Calculated formation energy and band gap of crystals of three elements

The table lists the formation energy and band gap of 12 crystals of three elements, calculated with PBEsol in ABINIT 10.8.3. Unlike the other columns, the mean atomic mass came from the formula rather than from the calculations.

| crystal | structure | formation energy (eV/atom) | mean atomic mass (u) | band gap (eV) |
|---|---|---|---|---|
| VAlO4 | I4_1/a | -2.493 | 23.65 | 1.906 |
| ZnCO3 | R-3c | -1.491 | 25.08 | 3.705 |
| CdCO3 | R-3c | -1.408 | 34.48 | 2.844 |
| TaNb2N3 | P-62m | -1.377 | 68.13 | 0.000 |
| LiAgSe | half-Heusler | -0.560 | 64.59 | 0.000 |
| CdSnSe2 | P4/mmm | -0.453 | 97.27 | 0.000 |
| Pt3Se4S2 | C2/m | -0.402 | 107.25 | 0.000 |
| Fe4Si3Sn | R3 | -0.320 | 53.29 | 0.000 |
| GaInN2 | Cm | -0.274 | 53.14 | 0.465 |
| AgSbTe2 | R-3m | -0.080 | 121.21 | 0.000 |
| CuAgSn2 | P-3m1 | -0.034 | 102.21 | 0.000 |
| In2AsN | Pmc2_1 | 0.017 | 79.64 | 0.000 |

Crystals with a higher formation energy mostly had a higher mean atomic mass as well. Against this, GaInN2 had a higher formation energy than TaNb2N3 (-0.274 eV/atom and -1.377 eV/atom), while its mean atomic mass was lower (53.14 u and 68.13 u).